**Data on work function and density of states near the Fermi level for films that contain tantalum**

Calculations with PBEsol in Quantum ESPRESSO 7.5 gave the work function and density of states near the Fermi level shown here for 8 films that contain tantalum. Structures: relaxed with PBE prior to the calculations reported here.

```
crystal,crystal structure,film,work function (eV),DOS within 0.2 eV of the Fermi level (states/eV per atom)
Ta2AsP(010),Imm2,8.6 Å,4.77,0.66
Ta3CN2(010),Amm2,18.5 Å,4.52,0.35
TaNbAsP(010),Imm2,5.1 Å,4.52,0.99
TaN(10-10),–,"8 Å, Ta at the surface",4.38,0.38
TaWMo(100),Fmm2,8.0 Å,4.16,1.02
TaW(100),Cmmm,9.7 Å,4.09,1.21
TaNbV3(110),–,"8 Å, Nb at the surface",4.05,1.34
TiTaNbC3(110),I4mm,8.9 Å,3.84,0.26
```

Across the table, the density of states near the Fermi level ranges from 0.26 states/eV per atom for TiTaNbC3(110) to 1.34 states/eV per atom for TaNbV3(110). A relation between work function and density of states near the Fermi level cannot be made out from these values.